The following table contains calculated values of the mean nearest-neighbour distance and density for 11 crystals that contain hafnium. The calculations were performed in the unnamed code with r2SCAN+D3(BJ). The mean atomic mass is included for reference. It is determined by the formula, not by the calculations.

```
crystal,structure,mean nearest-neighbour distance (Å),density (g/cm³),mean atomic mass (u)
HfO2,rutile,2.0821,9.3,70.16
Zr3HfO8,Immm,2.0909,6.3,48.35
HfO2,CdI2 type,2.0962,8.4,70.16
Sm2Hf2O7,Fd-3m,2.1282,8.7,69.97
SrHfO3,P4/mbm,2.1799,7.7,62.82
BaSrHf2O6,Pmc2_1,2.1941,8.0,67.79
HfGaP2F,P-6m2,2.3201,5.9,65.83
Hf3SnS8,P-3m1,2.5489,5.6,75.89
HfSnSeS3,C2/m,2.5633,5.5,78.73
ZrHf2Se5S,Cm,2.6267,6.5,97.24
Hf2Te3Se,Cm,2.7728,7.6,136.46
```

At 2.7728 Å, the mean nearest-neighbour distance of Hf2Te3Se is the largest in this set. That of HfO2 (rutile), at 2.0821 Å, is the smallest. In general, crystals with a higher mean atomic mass also have a larger mean nearest-neighbour distance, although the relation is not strict. This does not hold for HfO2 (rutile) and SrHfO3. The mean atomic mass is 70.16 u for HfO2 (rutile) and 62.82 u for SrHfO3, whereas the mean nearest-neighbour distance is 2.0821 Å for HfO2 (rutile) and 2.1799 Å for SrHfO3, so that the mean nearest-neighbour distance of HfO2 (rutile) is smaller.